**Calculated mean nearest-neighbour distance, density of states near the Fermi level and work function for films that contain niobium**

The table below lists mean nearest-neighbour distance, density of states near the Fermi level and work function for 8 films that contain niobium, all calculated with PBE in GPAW.

| crystal | crystal structure | film | mean nearest-neighbour distance (Å) | DOS within 0.2 eV of the Fermi level (states/eV per atom) | work function (eV) |
|---|---|---|---|---|---|
| Ta2Nb3B5(001) | – | 8 Å, Ta at the surface | 2.075 | 0.281 | 3.615 |
| NbSiC2(11-20) | R3m | 8.0 Å | 1.913 | 0.286 | 3.961 |
| TaNbC2(100) | C2/m | 15.9 Å | 2.185 | 0.397 | 3.932 |
| Nb2V3B5(110) | – | 8 Å, Nb at the surface | 2.139 | 0.564 | 4.045 |
| TaNbN2(11-20) | P-6m2 | 6.0 Å | 2.072 | 0.591 | 3.900 |
| NbGe2(0001) | P6_222 | 9.1 Å | 2.638 | 0.877 | 4.218 |
| Nb2GeSe(100) | Imm2 | 3.4 Å | 2.576 | 1.017 | 4.777 |
| Ta2NbCo9(0001) | P-3m1 | 18.9 Å | 2.538 | 1.251 | 4.893 |

In most cases the crystal with the larger mean nearest-neighbour distance also has the larger work function. Compare Ta2Nb3B5(001) with NbSiC2(11-20): mean nearest-neighbour distance is 2.075 Å and 1.913 Å, work function is 3.615 eV and 3.961 eV. So Ta2Nb3B5(001) has the larger mean nearest-neighbour distance but the smaller work function. NbGe2(0001) comes out with the largest mean nearest-neighbour distance, 2.638 Å. The smallest mean nearest-neighbour distance belongs to NbSiC2(11-20), at 1.913 Å.